The table below gives the effective electron mass, band gap and effective hole mass of 8 crystals that contain iodine, calculated with LAK in VASP 6.6.1. Each structure had already been relaxed with r2SCAN, and these calculations were performed on the resulting geometries. Mean atomic masses are included for reference. They are fixed by the composition and do not come from the calculations.

| crystal | electron mass (mₑ) | band gap (eV) | mean atomic mass (u) | hole mass (mₑ) |
|---|---|---|---|---|
| CsPbI3 (P4/mbm) | 0.2 | 2.01 | 144 | 0.24 |
| Cs3SbAsI9 (P3m1) | 0.3 | 1.58 | 124 | 0.99 |
| SnP2H5CI3 (Amm2) | 0.3 | 1.51 | 48 | 0.79 |
| GeP2H5CI3 (Amm2) | 0.4 | 1.33 | 44 | 0.84 |
| PbP2H5CI3 (Amm2) | 0.3 | 1.26 | 56 | 0.74 |
| SnH5CI3N2 (Amm2) | 0.3 | 1.03 | 45 | 0.13 |
| CsSnI3 (P4/mbm) | 0.1 | 0.69 | 126 | 0.08 |
| CsGeI3 (P4/mbm) | 0.1 | 0.53 | 117 | 0.05 |

At 2.01 eV, the band gap of CsPbI3 exceeds that of every other entry, and at 0.53 eV, the band gap of CsGeI3 is below all the rest. As a rule, though not without exceptions, the crystals with a larger effective hole mass are also those with a larger band gap.

An exception is GeP2H5CI3 compared with CsPbI3: although the effective hole mass of GeP2H5CI3 is larger (0.84 mₑ against 0.24 mₑ), its band gap is smaller (1.33 eV against 2.01 eV). Along the series GeP2H5CI3 1.33 eV, SnP2H5CI3 1.51 eV, PbP2H5CI3 1.26 eV, in which a single element is replaced by the one below it in the same group, the band gap neither rises nor falls consistently.